### Volume per atom and density of crystals that contain zirconium

These 6 crystals that contain zirconium are listed with their volume per atom and density, which we calculated with MS0 in VASP. Unlike the other columns, the mean atomic mass is fixed by the formula rather than calculated.

```
crystal,structure,volume per atom (Å³),density (g/cm³),mean atomic mass (u)
ZrO2,P4_2/nmc,11.39,6.0,41.07
ZrTiO4,I-4m2,12.95,4.3,33.85
ZrC,rock salt,13.04,6.6,51.62
Ba2ZrPbO6,Fm-3m,15.38,7.2,66.91
Zr2GaC,P6_3/mmc,16.92,6.5,66.05
ZrHfN2O,I4mm,17.37,6.0,62.75
```

Sort by mean atomic mass and the volume per atom mostly climbs along, though a few crystals step out of line. The trend fails for Ba2ZrPbO6 and ZrHfN2O. Ba2ZrPbO6 leads in mean atomic mass, 66.91 u to 62.75 u, and yet its volume per atom of 15.38 Å³ is smaller than the 17.37 Å³ of ZrHfN2O. The volume per atom spans from ZrO2, at 11.39 Å³, to ZrHfN2O, at 17.37 Å³.